Below are surface energy and mean nearest-neighbour distance of 13 films with (001) faces that contain oxygen. All values were calculated in SevenNet with SevenNet-l3i5.

\begin{tabular}{lrrrr}
\hline
crystal & crystal structure & film & surface energy (J/m²) & mean nearest-neighbour distance (Å) \\
\hline
SiO2(001) & P4\_12\_12 & 8.8 Å & 1.9 & 1.597 \\
Al4GeO8(001) & C2/m & 7.6 Å & 1.3 & 1.798 \\
Sr2CuO4(001) & I4/mmm & 6.1 Å & 0.5 & 2.147 \\
Sr2CrO4(001) & I4/mmm & 6.3 Å & 0.5 & 2.135 \\
ScAl2InO6(001) & P2\_1/c & 5.1 Å & 0.9 & 1.870 \\
SiGeO4(001) & P2\_1/c & 7.0 Å & 1.4 & 1.709 \\
SrSnO3(001) & Pnma & 11.6 Å & 1.1 & 2.148 \\
MgO(001) & Pm-3n & 6.6 Å & 2.1 & 1.927 \\
LiInO2(001) & I4\_1/amd & 7.0 Å & 0.7 & 2.190 \\
YNbO4(001) & P2/c & 8.0 Å & 0.8 & 1.964 \\
TiO2(001) & I4\_1/amd & 12.0 Å & 1.0 & 1.951 \\
NdO(001) & rock salt & 5.0 Å & 0.6 & 2.425 \\
NiO(001) & rock salt & 6.3 Å & 1.3 & 2.088 \\
\hline
\end{tabular}

NdO(001) has the largest mean nearest-neighbour distance (2.425 Å), SiO2(001) the smallest mean nearest-neighbour distance (1.597 Å). A larger mean nearest-neighbour distance tends to go with a lower surface energy, with some exceptions. The trend does not hold for NiO(001) and ScAl2InO6(001). NiO(001) has the larger mean nearest-neighbour distance, 2.088 Å against 1.870 Å, but its surface energy is higher, 1.3 J/m² against 0.9 J/m². SrSnO3(001) and YNbO4(001) also depart from the tendency: the mean nearest-neighbour distance of SrSnO3(001) is larger (2.148 Å against 1.964 Å), but its surface energy is higher (1.1 J/m² against 0.8 J/m²). With mean nearest-neighbour distance values of 1.927 Å and 1.951 Å, MgO(001) and TiO2(001) are close, yet their surface energy differs clearly: 2.1 J/m² against 1.0 J/m².